### Calculated minimum direct gap and mean nearest-neighbour distance of crystals of four elements

The table below lists the minimum direct gap and mean nearest-neighbour distance of 7 crystals of four elements, calculated at the r2SCAN level with GPAW.

```
crystal,structure,minimum direct gap (eV),mean nearest-neighbour distance (Å)
Cs2NaYBr6,Fm-3m,4.7,3.04
MgPb2Se2S,P3m1,1.1,2.88
InCuSeS,P-4,0.2,2.39
K2NaYF6,Fm-3m,7.3,2.35
AlGaCu2S4,P-3m1,1.3,2.21
SrHfAl2O6,P4/mmm,3.2,1.98
YNbSi2O8,I-4m2,3.2,1.72
```

The mean nearest-neighbour distance ranges from 1.72 Å for YNbSi2O8 to 3.04 Å for Cs2NaYBr6. In this set of crystals, knowing the mean nearest-neighbour distance gives little indication of the minimum direct gap. The mean nearest-neighbour distance of InCuSeS (2.39 Å) is close to that of K2NaYF6 (2.35 Å), yet the two differ markedly in minimum direct gap, with 0.2 eV against 7.3 eV.